Values of net spin moments per atom for 8 crystals of space group Imma are given below. They were calculated with VASP 6.6.1 at the r2SCAN level. All structures had first been relaxed using PBE. The mean atomic mass is not a calculated result. It follows from the formula.

| crystal | mean atomic mass (u) | net moment per atom (μB) |
|---|---|---|
| LiMnFeO4 | 26.0 | 1.1 |
| MnFeAgO4 | 40.4 | 1.1 |
| SrRuO3 | 47.3 | 0.4 |
| MnAlInCo | 63.9 | 1.1 |
| NdSiGe | 81.7 | 1.2 |
| HfCoNi | 98.7 | 0.3 |
| GdFePt | 136.1 | 3.2 |
| LuFePt | 142.0 | 0.8 |

No clear link between the mean atomic mass and the net spin moment per atom is seen here.